Calculated distance to the site's neighbours and change in volume per atom of point defects in crystals that contain tantalum

Listed below are the distance to the site's neighbours and change in volume per atom of 13 point defects in crystals that contain tantalum. All values were calculated with PET-OMAD-S in UPET 0.3.1.

| crystal | crystal structure | defect | mean distance to neighbours (Å) | change in volume (%) |
|---|---|---|---|---|
| Ti2TaSi3C6 | P3m1 | 16.7% N | 1.98 | −1.452 |
| TiTa4VC4 | C2/m | 12.5% Mo | 2.10 | −0.956 |
| TaC | rock salt | Al-doped, cell of 32 atoms | 2.18 | −0.717 |
| Ta5NbC6 | P2/m | Mo-doped, cell of 24 atoms | 2.23 | −0.498 |
| Ta2WMoC4 | Amm2 | N-doped, cell of 24 atoms | 2.22 | −0.493 |
| Ta3Al5 | P4/mmm | Zn-doped, cell of 32 atoms | 2.83 | −0.307 |
| TaNb2MoAs8 | Cm | 6.25% Al | 2.80 | −0.028 |
| Ta5Ge3 | I4/mcm | Ga-doped, cell of 32 atoms | 2.63 | 0.002 |
| TaWN2 | Pmm2 | C-doped, cell of 24 atoms | 2.20 | 0.296 |
| Ti3Ta3Al2C4 | P3m1 | 8.33% Ag | 2.43 | 0.411 |
| TaSiGe | P3_212 | 11.1% Al | 2.75 | 0.545 |
| TiTaSi2 | P-6m2 | 11.1% Zr | 2.84 | 1.166 |
| TaNbC | P2/m | P-doped, cell of 24 atoms | 2.34 | 3.094 |

The change in volume per atom is largest for P-doped TaNbC (3.094 %) and smallest for Ti2TaSi3C6 with 16.7% N (−1.452 %). As a tendency, a larger change in volume per atom is found together with a larger distance to the site's neighbours. One exception is Zn-doped Ta3Al5, whose distance to the site's neighbours (2.83 Å) is larger than that of P-doped TaNbC (2.34 Å) while its change in volume per atom (−0.307 %) is smaller than that of P-doped TaNbC (3.094 %). Likewise, TaNb2MoAs8 with 6.25% Al has a larger distance to the site's neighbours than Ti3Ta3Al2C4 with 8.33% Ag (2.80 Å vs. 2.43 Å) but a smaller change in volume per atom (−0.028 % vs. 0.411 %). The mean change in volume per atom is 0.856 % for the 3 crystals that contain niobium and −0.150 % for the others.